For each of 16 films with (100) faces that contain arsenic, surface energy and density of states near the Fermi level are given. These were obtained with PBE, run in CP2K 2026.2.

\begin{tabular}{lrrrr}
\hline
crystal & crystal structure & film & surface energy (J/m²) & DOS within 0.2 eV of the Fermi level (states/eV per atom) \\
\hline
BaYAs(100) & I4/mmm & 6.7 Å & 0.15 & 1.03 \\
BaPd2As2(100) & I4/mmm & 9.0 Å & 0.61 & 0.46 \\
BaNiCuAs2(100) & I-4m2 & 8.4 Å & 0.63 & 0.73 \\
BaCuRuAs2(100) & I-4m2 & 4.1 Å & 0.68 & 0.68 \\
CaNi2As2(100) & I4/mmm & 4.1 Å & 0.79 & 0.58 \\
LaNi2As2(100) & P4/nmm & 4.3 Å & 0.87 & 0.64 \\
LaIr2As2(100) & P4/nmm & 8.7 Å & 0.96 & 0.55 \\
RbRuMoAs2(100) & I-4m2 & 3.9 Å & 0.98 & 0.99 \\
LiCoAs(100) & P4/nmm & 7.5 Å & 1.11 & 0.58 \\
NiAs2(100) & Pnnm & 11.7 Å & 1.18 & 0.36 \\
AlNiPtAs(100) & Pmn2\_1 & 5.6 Å & 1.26 & 0.72 \\
CoPdAs(100) & Pnma & 13.0 Å & 1.35 & 0.67 \\
NbSiAs(100) & P4/nmm & 5.3 Å & 1.93 & 0.85 \\
TaSiAs(100) & P4/nmm & 5.3 Å & 2.02 & 0.84 \\
VAs(100) & Pnma & 11.7 Å & 2.17 & 0.81 \\
TaNbAsP(100) & Imm2 & 11.8 Å & 2.37 & 0.46 \\
\hline
\end{tabular}

Knowing the surface energy of a crystal here says little about its density of states near the Fermi level.